**Substitution energy and change in volume per atom: values for molybdenum-doped crystals**

The table below gives the substitution energy and change in volume per atom of 9 molybdenum-doped crystals, all calculated with r2SCAN+rVV10 in the unnamed plane-wave code.

| crystal | crystal structure | defect | substitution energy (eV) | change in volume (%) |
|---|---|---|---|---|
| TiO2 | rutile | Mo-doped, cell of 48 atoms | 4.166 | 0.655 |
| Ta2Nb2C3 | R3m | Mo-doped, cell of 28 atoms | 0.909 | -0.704 |
| MgTe | wurtzite | Mo-doped, cell of 48 atoms | 4.370 | -0.085 |
| NiSi2 | fluorite | Mo-doped, cell of 48 atoms | 1.472 | 1.601 |
| CrRh3 | Cu3Au type | Mo-doped, cell of 32 atoms | -0.438 | 0.521 |
| CrIr3 | Cu3Au type | Mo-doped, cell of 32 atoms | -0.350 | 0.686 |
| TiW2CN2 | P-6m2 | Mo-doped, cell of 24 atoms | -0.044 | -0.078 |
| GaN | wurtzite | Mo-doped, cell of 36 atoms | 3.856 | 1.762 |
| Cr23C6 | Fm-3m | Mo-doped, cell of 29 atoms | 0.588 | 1.767 |

The change in volume per atom and the substitution energy show no clear relation in this table.